**Computed elastic constant C11, band gap, elastic constant C33 and bulk modulus of crystals of three elements**

The table lists 9 crystals of three elements. For each, it gives the elastic constant C11, band gap, elastic constant C33 and bulk modulus. The values were calculated with vdW-DF-cx in SIESTA.

```
crystal   structure  C11 (GPa)  band gap (eV)  C33 (GPa)  bulk modulus (GPa)
MgCdSe2        R-3m        120           0.73      112.2                  68
AgGaS2        P-4m2        104           0.67      102.9                  69
CdZnS2         P3m1         93           1.48      123.7                  68
MgHgS2          R3m         82           0.84       78.5                  57
GaAgTe2       P-4m2         76           0.00       82.1                  58
ZnCdTe2        P3m1         66           0.80       84.7                  46
In2CdSe4        I-4         46           0.83       50.0                  36
Cd2I3Cl        R-3m         46           1.90       21.1                  18
Na2MgHg    P6_3/mmc         38           0.00       37.5                  27
```

The bulk modulus was highest for AgGaS2 (69 GPa) and lowest for Cd2I3Cl (18 GPa). Bulk modulus and elastic constant C11 tended to rise together. A higher bulk modulus usually came with a higher elastic constant C11. AgGaS2 went against this. Its bulk modulus was higher than that of MgCdSe2 (69 GPa against 68 GPa). Yet its elastic constant C11 was lower: 104 GPa against 120 GPa. Among the crystals that contain sulfur, 3 in all, the bulk modulus averaged 65 GPa. The remaining crystals averaged 42 GPa.